The table below lists the elastic constant C11 and volume per atom of 14 crystals that contain gallium, all calculated with SevenNet-l3i5 in SevenNet 0.13.0.

```
crystal	structure	C11 (GPa)	volume per atom (Å³)
YAlGa2N4	R3m	281	10.607
MgGaInO4	R3m	216	12.071
Lu3GaO6	R3	279	12.663
GaP	zinc blende	108	20.857
GaFe2Ag4Si	R-3m	143	16.317
CeGa2Ir2	I4/mmm	167	18.526
GaRu	CsCl type	266	13.976
LuGa2BiO6	P-3m1	218	12.982
YGaN2	P3m1	172	15.161
Y2GaN3	P3m1	159	16.265
AlGa2Sb3	I-4m2	57	29.747
GaW4Se8	F-43m	117	20.877
AlGa4As4N	I-4m2	102	20.802
Mg3ScGaO6	R3m	218	11.858
```

A larger volume per atom mostly comes with a lower elastic constant C11 in this table, though not in every case. Exceptions exist. For GaRu, the volume per atom is 13.976 Å³ and the elastic constant C11 266 GPa, for MgGaInO4 they are 12.071 Å³ and 216 GPa, so the volume per atom of GaRu is larger while its elastic constant C11 is higher. The same happens with Lu3GaO6 and Mg3ScGaO6: Lu3GaO6 has a larger volume per atom than Mg3ScGaO6 (12.663 Å³ vs. 11.858 Å³) but a higher elastic constant C11 (279 GPa vs. 218 GPa). Of the crystals listed, 4 contain oxygen. Their mean volume per atom is 12.393 Å³, while the others have a mean of 18.314 Å³. For volume per atom, the extremes are AlGa2Sb3 (29.747 Å³), with the largest value, and YAlGa2N4 (10.607 Å³), with the smallest value.